## Computed change in volume per atom and distance to the site's neighbours for point defects in crystals that contain cadmium

Calculated with PET-MAD-S 1.6 in UPET 0.3.1, the change in volume per atom and distance to the site's neighbours of 11 point defects in crystals that contain cadmium are collected in the table below.

| crystal | crystal structure | defect | change in volume (%) | mean distance to neighbours (Å) |
|---|---|---|---|---|
| Zn3CdTe2SeS | Cm | Br-doped, cell of 32 atoms | 2.4 | 2.83 |
| CdSnO3 | C2/m | 25% Sb | 1.4 | 2.04 |
| Zn2CdSe3 | P6_3mc | Ga-doped, cell of 36 atoms | 0.3 | 2.47 |
| CdPd5As | P4/mmm | 20% Zn | −0.1 | 2.82 |
| Zn2CdSb2P4 | P-42m | Ga-doped, cell of 36 atoms | −0.5 | 2.51 |
| CaZnCd | Ima2 | 12.5% Au | −1.2 | 3.06 |
| Cd2TeS | P-4m2 | As-doped, cell of 32 atoms | −1.3 | 2.56 |
| ZrCdSb2 | P3m1 | 11.1% Cu | −1.5 | 2.63 |
| Cd3HgTe4 | R3m | 6.25% As | −1.5 | 2.58 |
| ZnCdTe2 | P3m1 | P-doped, cell of 36 atoms | −1.9 | 2.48 |
| CdAs2 | I4_122 | Al-doped, cell of 24 atoms | −2.0 | 2.58 |

Across this set, the change in volume per atom does not follow the distance to the site's neighbours in any clear way.